### Outward shift of the neighbours and density of states near the Fermi level of point defects in crystals that contain ruthenium

The outward shift of the neighbours and density of states near the Fermi level shown below for 11 point defects in crystals that contain ruthenium were calculated with PBEsol, with every run done in Quantum ESPRESSO.

| crystal | crystal structure | defect | mean outward shift of neighbours (Å) | DOS within 0.4 eV of the Fermi level (states/eV per atom) |
|---|---|---|---|---|
| TiNbRu2 | Heusler | Ti-on-Ru antisite, cell of 32 atoms | -0.011 | 0.8 |
| Nb2PtRu | P4/mmm | Nb-on-Pt antisite, cell of 32 atoms | 0.071 | 0.8 |
| AlRu | CsCl type | Al-on-Ru antisite, cell of 32 atoms | 0.103 | 0.6 |
| RuMo | WC type | Mo vacancy, +1.6% biaxial strain in the (0001) plane, cell of 35 atoms | -0.029 | 1.1 |
| ZrRu2 | P6_3/mmc | Ru vacancy (site 2 of 2), cell of 35 atoms | -0.040 | 1.0 |
| NbAlRu2 | Heusler | Ru vacancy, cell of 31 atoms | -0.064 | 0.3 |
| Ru | hcp | Ru vacancy, cell of 35 atoms | -0.003 | 0.8 |
| NbAlCuRu | Pmmm | Cu vacancy, cell of 31 atoms | -0.058 | 0.6 |
| Zr2RuC | P6_3/mmc | C vacancy, cell of 31 atoms | 0.064 | 0.7 |
| RuO2 | P4_2/mnm | O vacancy, cell of 23 atoms | -0.018 | 0.7 |
| V2RuMo | Heusler | Mo-on-Ru antisite, cell of 32 atoms | 0.003 | 0.6 |

No clear relation between density of states near the Fermi level and outward shift of the neighbours shows up in this table.